### Computed density of states near the Fermi level, product of resistivity and mean free path, basal-plane Drude plasma energy and mean nearest-neighbour distance of crystals of two elements

The table below lists the density of states near the Fermi level, product of resistivity and mean free path, basal-plane Drude plasma energy and mean nearest-neighbour distance of 9 crystals of two elements, calculated with optB86b-vdW in VASP 6.6.1.

```
crystal           DOS within 0.2 eV of the Fermi level (states/eV per atom)  resistivity × mean free path (×10⁻¹⁶ Ω m²)  basal-plane Drude plasma energy (eV)  mean nearest-neighbour distance (Å)
TaB2 (P6/mmm)                                                           0.3                                       5.848                                 8.948                                2.004
ZnNi (P4/mmm)                                                           0.3                                       9.778                                 5.458                                2.505
MoB2 (P6/mmm)                                                           0.5                                       5.182                                 7.890                                1.966
AlNi (CsCl type)                                                        0.4                                       7.324                                 7.256                                2.492
CuIr (P4/mmm)                                                           1.6                                       4.455                                 8.003                                2.652
WSi2 (I4/mmm)                                                           0.1                                      49.413                                 2.557                                2.606
VB2 (P6/mmm)                                                            0.4                                       7.218                                 5.666                                1.917
NbIr (P4/mmm)                                                           0.8                                       5.815                                 7.860                                2.800
NiW (P4/mmm)                                                            0.9                                       6.429                                 7.082                                2.648
```

Crystals with a larger product of resistivity and mean free path tend to have a lower basal-plane Drude plasma energy. One exception is TaB2, whose product of resistivity and mean free path of 5.848 ×10⁻¹⁶ Ω m² is larger than the 5.182 ×10⁻¹⁶ Ω m² of MoB2, whilst its basal-plane Drude plasma energy, 8.948 eV, is higher than 7.890 eV. The highest basal-plane Drude plasma energy in the table belongs to TaB2 and the lowest basal-plane Drude plasma energy to WSi2.